### Minimum direct gaps of crystals of four elements

For 10 crystals of four elements, the minimum direct gaps were calculated with LAK using VASP, and the results are collected in the table below. Structural relaxation was carried out separately, with r2SCAN, before the present calculations were run. Unlike the other columns, the mean atomic mass is taken from the formula rather than from the calculations.

```
crystal,structure,mean atomic mass (u),minimum direct gap (eV)
Si4Ge6SnPb,Pm,73,0.7
AlB3PN3,Cm,17,1.5
AlIn7AsP7,Pm,70,1.6
Sr2NbAlO6,P4/mmm,39,1.6
HfGeN2O,I4mm,59,1.6
Sc2TiPbO6,R32,44,2.1
BaZrTi2O7,Imma,40,3.0
Ba2ZrTiO6,Fm-3m,51,3.0
Zr2HfTiO8,Amm2,45,3.4
La2TaNbO8,P2,57,4.3
```

Within this set, knowing the mean atomic mass of a crystal says little about its minimum direct gap. The 7 crystals that contain oxygen have a mean minimum direct gap of 2.7 eV, against 1.3 eV for the rest.